Density of states near the Fermi level and outward shift of the neighbours calculated for point defects in crystals that contain molybdenum

The following table contains density of states near the Fermi level and outward shift of the neighbours for 11 point defects in crystals that contain molybdenum. The values were calculated with tblite at the GFN1-xTB level.

```
crystal     crystal structure                                                defect  DOS within 0.4 eV of the Fermi level (states/eV per atom)  mean outward shift of neighbours (Å)
TaWMo2Se8                Pmm2  Se vacancy (next to 2 Mo and 1 Ta), cell of 23 atoms                                                       0.22                                  −0.3
TaMo3Se8                P-6m2            Se vacancy (site 3 of 4), cell of 35 atoms                                                       0.33                                  −0.2
TaMo3Se2S6                 Pm             S vacancy (site 5 of 6), cell of 23 atoms                                                       0.37                                  −0.1
NbWMo2S8                 P3m1             S vacancy (site 4 of 8), cell of 35 atoms                                                       0.29                                  −0.1
NbW2MoS8                P-6m2             S vacancy (site 3 of 4), cell of 35 atoms                                                       0.26                                  −0.1
VWMo2S8                    Cm      W-on-Mo antisite (site 1 of 2), cell of 24 atoms                                                       0.42                                   0.0
NbMo3S8                  Pmm2     Nb-on-Mo antisite (site 3 of 3), cell of 24 atoms                                                       0.51                                   0.0
TiMoSe2S2               P-6m2                    S-on-Mo antisite, cell of 24 atoms                                                       0.74                                   0.0
NbMoS4                  P-6m2                   Nb-on-Mo antisite, cell of 24 atoms                                                       0.70                                   0.0
TiWMo2Se8               P-6m2                          Mo vacancy, cell of 35 atoms                                                       0.56                                   0.0
MoS3                     Imma      Mo-on-S antisite (2-fold site), cell of 32 atoms                                                       0.58                                   0.0
```

The highest density of states near the Fermi level in the table is found for the S-on-Mo antisite in TiMoSe2S2 (0.74 states/eV per atom), the lowest for the Se vacancy in TaWMo2Se8 (0.22 states/eV per atom). The outward shift of the neighbours is mostly larger where the density of states near the Fermi level is higher. This tendency is not followed by the Se vacancy in TaMo3Se8 and the S vacancy in NbW2MoS8. Although the Se vacancy in TaMo3Se8 has the higher density of states near the Fermi level (0.33 states/eV per atom against 0.26 states/eV per atom), its outward shift of the neighbours is smaller (−0.2 Å against −0.1 Å). A mean density of states near the Fermi level of 0.31 states/eV per atom is found for the 3 crystals that contain tantalum, compared with 0.51 states/eV per atom for the remainder.